**Crystals that contain arsenic: elastic constant C12, elastic constant C11 and formation energy**

The table lists the elastic constant C12, elastic constant C11 and formation energy of 9 crystals that contain arsenic, which we calculate with SevenNet-0 in SevenNet.

| crystal | structure | C12 (GPa) | C11 (GPa) | formation energy (eV/atom) |
|---|---|---|---|---|
| GaInBAs3 | P3m1 | 43 | 88.2 | 0.0462 |
| CdGeAs2 | I-42d | 45 | 60.9 | -0.1044 |
| Al3Sb2As | P3m1 | 38 | 81.2 | -0.2677 |
| Al4SbAs2P | P3m1 | 48 | 102.9 | -0.4199 |
| Al3Ga2As4P | R3m | 47 | 115.8 | -0.4584 |
| Al6AsP5 | P-4m2 | 51 | 132.8 | -0.6236 |
| InAg5AsO6 | P312 | 92 | 162.9 | -0.6738 |
| CeNiAs | P6_3/mmc | 122 | 158.4 | -1.0570 |
| LaAs | rock salt | 30 | 128.0 | -1.5718 |

Of all crystals listed, GaInBAs3 shows the highest formation energy, at 0.0462 eV/atom, while LaAs shows the lowest, at -1.5718 eV/atom. The elastic constant C11 mostly decreases as the formation energy increases: a higher formation energy usually comes with a lower elastic constant C11. The tendency does not hold for InAg5AsO6 and LaAs. With a formation energy of -0.6738 eV/atom, InAg5AsO6 exceeds LaAs (-1.5718 eV/atom) in this respect, but its elastic constant C11 of 162.9 GPa is higher than that of LaAs, which is 128.0 GPa.